Surface energy, mean nearest-neighbour distance and minimum direct gap for a set of films that contain phosphorus

The table lists surface energy, mean nearest-neighbour distance and minimum direct gap for 8 films that contain phosphorus, calculated with PBEsol in VASP.

```
crystal           crystal structure   film  surface energy (J/m²)  mean nearest-neighbour distance (Å)  minimum direct gap (eV)
AlInP2(11-20)                   R3m  4.0 Å                   0.65                                 2.35                     2.09
AlGa4As4P(100)                 Imm2  4.0 Å                   0.62                                 2.36                     1.64
Ga3AsP2(100)                  I-4m2  7.8 Å                   0.80                                 2.35                     1.48
AlIn4AsP4(11-20)                R3m  8.3 Å                   0.65                                 2.48                     1.38
Al3In2P5(100)                  Imm2  8.0 Å                   0.84                                 2.38                     1.36
AlInAsP(100)                 Pmn2_1  8.2 Å                   0.73                                 2.42                     1.35
ZnGaPS(11-20)                   R3m  5.7 Å                   0.74                                 2.30                     1.22
AlB3PN3(010)                     Cm  4.2 Å                   1.39                                 1.56                     0.68
```

No crystal in the table exceeds AlB3PN3(010) in surface energy (1.39 J/m²), and none falls below AlGa4As4P(100) (0.62 J/m²). On the whole, the surface energy is lower for crystals whose minimum direct gap is larger. The tendency fails for Ga3AsP2(100) compared with AlInAsP(100). Its minimum direct gap is larger (1.48 eV against 1.35 eV), but its surface energy is higher (0.80 J/m² against 0.73 J/m²).